The table lists the band gaps of 11 crystals that contain selenium, calculated with HSE06 in VASP. Before these calculations, the structures had been relaxed with r2SCAN. The mean atomic mass is not a calculated result but follows from the formula.

```
crystal,structure,band gap (eV),mean atomic mass (u)
Pb4TeSe3,Cmmm,0.672,149
Pb6Te3SeS2,Pmmm,0.502,147
Cd2HgSe3,P3m1,0.789,110
Ta2Se5,Cmmm,0.000,108
ZnPbSe2,Pmn2_1,1.852,108
ZnWSe4,Pnc2,0.000,94
ZnCd3Se4,Pc,1.684,90
BeCd3Se4,P-43m,2.091,83
Ni4WMo3Se16,C2,0.000,82
BeCu2SnSe4,Ama2,0.000,71
GaCuSeS,P-4,1.780,61
```

The band gap and the mean atomic mass vary here without a clear connection. A mean band gap of 1.521 eV holds for the 3 crystals that contain cadmium, and one of 0.601 eV for the others.